The table below lists the maximum zone-centre phonon frequency without LO shift, density of states near the Fermi level and volume per atom of 14 crystals of space group P4/mmm, calculated with PBEsol in VASP.

<table>
<tr><th>crystal</th><th>max. phonon at Γ, no LO shift (cm⁻¹)</th><th>DOS within 0.2 eV of the Fermi level (states/eV per atom)</th><th>volume per atom (Å³)</th></tr>
<tr><td>ZnPt</td><td>205.9</td><td>0.215</td><td>13.981</td></tr>
<tr><td>Ga2CuPt</td><td>233.7</td><td>0.309</td><td>14.103</td></tr>
<tr><td>AlCd7</td><td>167.5</td><td>0.341</td><td>20.654</td></tr>
<tr><td>Ga2Ru</td><td>282.9</td><td>0.358</td><td>16.569</td></tr>
<tr><td>Mg3Ag2P2S</td><td>365.4</td><td>0.366</td><td>17.611</td></tr>
<tr><td>AlSnTe2</td><td>113.7</td><td>0.420</td><td>27.912</td></tr>
<tr><td>Ga2Ir</td><td>249.0</td><td>0.446</td><td>17.164</td></tr>
<tr><td>Al4CoPt</td><td>412.3</td><td>0.479</td><td>15.971</td></tr>
<tr><td>Ga3Co</td><td>229.5</td><td>0.503</td><td>14.440</td></tr>
<tr><td>SrMg2Tl</td><td>203.9</td><td>0.544</td><td>28.752</td></tr>
<tr><td>CoSi2</td><td>520.2</td><td>0.578</td><td>12.313</td></tr>
<tr><td>ZrMoN2</td><td>514.9</td><td>0.629</td><td>10.828</td></tr>
<tr><td>NbCo2Rh</td><td>252.5</td><td>0.863</td><td>12.466</td></tr>
<tr><td>NaLiO2</td><td>433.3</td><td>2.013</td><td>10.912</td></tr>
</table>

Where a crystal has a higher maximum zone-centre phonon frequency without LO shift than another, its volume per atom is in most cases smaller. A counterexample is given by Mg3Ag2P2S and ZnPt. Although Mg3Ag2P2S has the higher maximum zone-centre phonon frequency without LO shift (365.4 cm⁻¹ against 205.9 cm⁻¹), a larger volume per atom is obtained for it (17.611 Å³ against 13.981 Å³).

Of all entries, CoSi2 has the highest maximum zone-centre phonon frequency without LO shift, at 520.2 cm⁻¹, while AlSnTe2 has the lowest maximum zone-centre phonon frequency without LO shift, at 113.7 cm⁻¹. A pair with nearly identical maximum zone-centre phonon frequency without LO shift is ZnPt and SrMg2Tl, at 205.9 cm⁻¹ and 203.9 cm⁻¹. Their values of volume per atom, 13.981 Å³ and 28.752 Å³, are quite different.